## Results: maximum gap near the Fermi level and maximum atomic spin moment for point defects in crystals that contain fluorine

I used SIESTA 5.4.2 with LDA to calculate the maximum gap near the Fermi level and maximum atomic spin moment of the 10 point defects in crystals that contain fluorine in this table. I did not relax the structures with the method used for these numbers. They were relaxed with r2SCAN first.

| crystal | crystal structure | defect | max. gap near the Fermi level (eV) | max. spin moment of an atom (μB) |
|---|---|---|---|---|
| KNiF3 | cubic perovskite | Tl-doped, cell of 30 atoms | 0.84 | 1.4 |
| CaF2 | fluorite | Te-doped, cell of 24 atoms | 3.11 | 1.2 |
| Cs2IF | P4/mbm | Te-doped, cell of 32 atoms | 1.97 | 0.7 |
| BaBrF | P4/nmm | Se-doped, cell of 24 atoms | 4.24 | 0.8 |
| BaLiF3 | cubic perovskite | F vacancy, cell of 39 atoms | 5.51 | 0.2 |
| Cs2MgZnF6 | Fm-3m | Sb-doped, cell of 40 atoms | 4.74 | 0.6 |
| SrCa2F6 | I4/mmm | 10% In | 3.77 | 0.5 |
| BaClF | P4/nmm | S-doped, cell of 24 atoms | 4.48 | 0.8 |
| LiHF2 | R-3m | S-doped, cell of 32 atoms | 4.50 | 0.8 |
| LiF | rock salt | F interstitial, cell of 33 atoms | 7.36 | 0.4 |

The F interstitial in LiF has the largest maximum gap near the Fermi level in the table, 7.36 eV, and Tl-doped KNiF3 has the smallest maximum gap near the Fermi level, 0.84 eV. As a rule in this table, a larger maximum gap near the Fermi level goes together with a smaller maximum atomic spin moment.

An exception is S-doped LiHF2: its maximum gap near the Fermi level is larger than that of SrCa2F6 with 10% In (4.50 eV against 3.77 eV), yet its maximum atomic spin moment is larger (0.8 μB against 0.5 μB). I split the table: the 3 crystals that contain lithium average 5.79 eV in maximum gap near the Fermi level, the remaining ones 3.31 eV.